## Calculated minimum optical phonon frequency, mean nearest-neighbour distance and elastic constant C33 of crystals of space group P3m1

The table below lists the minimum optical phonon frequency, mean nearest-neighbour distance and elastic constant C33 of 8 crystals of space group P3m1, calculated with PET-OMat-S in UPET 0.3.1. It should be kept in mind that the mean atomic mass follows from the formula and is therefore not an outcome of the calculations.

| crystal | min. optical phonon at Γ (cm⁻¹) | mean atomic mass (u) | mean nearest-neighbour distance (Å) | C33 (GPa) |
|---|---|---|---|---|
| Al3CoIr4 | 42.2 | 113.59 | 2.56 | 416.84 |
| Cu2Ag7Sn3 | 10.4 | 103.19 | 2.84 | 127.70 |
| WMoSi | 63.5 | 102.62 | 2.62 | 370.69 |
| MgCd5Te3Se3 | 19.4 | 100.51 | 2.73 | 63.01 |
| RbNaNbSe2 | 51.6 | 71.86 | 2.87 | 38.94 |
| TiVCrN3 | 97.7 | 32.14 | 2.06 | 361.10 |
| Ga2B2PN3 | 66.0 | 29.26 | 1.72 | 451.22 |
| Li18Ga5Si3 | 34.1 | 21.45 | 2.57 | 80.67 |

The elastic constant C33 ranges from 38.94 GPa for RbNaNbSe2 to 451.22 GPa for Ga2B2PN3. In most cases, a larger mean nearest-neighbour distance is accompanied by a lower elastic constant C33. Compared with TiVCrN3, Al3CoIr4 has the larger mean nearest-neighbour distance (2.56 Å against 2.06 Å) and nevertheless the higher elastic constant C33 (416.84 GPa against 361.10 GPa), contrary to the tendency. In mean nearest-neighbour distance, Al3CoIr4 and Li18Ga5Si3 are almost equal, at 2.56 Å and 2.57 Å. In elastic constant C33, by contrast, they differ distinctly, at 416.84 GPa and 80.67 GPa.